**Calculated distance to the site's neighbours, density of states near the Fermi level and change in volume per atom for point defects in crystals that contain aluminium**

For 12 point defects in crystals that contain aluminium, distance to the site's neighbours, density of states near the Fermi level and change in volume per atom were computed using PBEsol in VASP 6.6.1, and the results are collected below.

\begin{tabular}{lrrrrr}
\hline
crystal & crystal structure & defect & mean distance to neighbours (Å) & DOS within 0.4 eV of the Fermi level (states/eV per atom) & change in volume (\%) \\
\hline
Al2CoNi & P4/mmm & 25\% Pt & 2.5586 & 0.50 & 3.652 \\
LaAl3Pd2 & P6/mmm & 11.1\% In & 2.7881 & 0.49 & 1.949 \\
Ti2AlC & P6\_3/mmc & 25\% Zn & 2.9400 & 0.48 & -0.391 \\
InAlSb2 & Cm & Pb-doped, cell of 36 atoms & 3.3471 & 0.41 & 0.828 \\
Al2CoAg & P4/mmm & Cu-doped, −3\% biaxial strain in the (001) plane, cell of 32 atoms & 2.7648 & 0.41 & -1.205 \\
MgAl2 & I4\_1/amd & Si-doped, +1.5\% biaxial strain in the (001) plane, cell of 24 atoms & 2.6578 & 0.40 & -0.480 \\
Zr4Al2CN & P-3m1 & Ti-doped, cell of 32 atoms & 2.1267 & 0.39 & -1.182 \\
Ti3Ta3Al2C4 & P3m1 & 16.7\% V & 2.0236 & 0.37 & -1.164 \\
ZnAl2Ga2Pt & R3m & 12.5\% Cd & 2.6435 & 0.32 & 1.235 \\
SrAl2InSb & P3m1 & 16.7\% Sn & 2.7309 & 0.32 & -0.035 \\
AlAgTe2 & P3m1 & Pb-doped, cell of 36 atoms & 3.0297 & 0.21 & 2.321 \\
AlGa2PN2 & P3m1 & Cd-doped, cell of 36 atoms & 2.2980 & 0.06 & 1.393 \\
\hline
\end{tabular}

Here the distance to the site's neighbours gives no useful hint about the change in volume per atom. Between Cu-doped Al2CoAg (−1.205 %) and Al2CoNi with 25% Pt (3.652 %) lies the whole spread of change in volume per atom in this table. Mean change in volume per atom: −0.912 % for the 3 crystals that contain carbon, 1.073 % for all others. Compare LaAl3Pd2 with 11.1% In and Cu-doped Al2CoAg. Their distances to the site's neighbours almost match (2.7881 Å, 2.7648 Å), while their changes in volume per atom differ clearly (1.949 %, −1.205 %).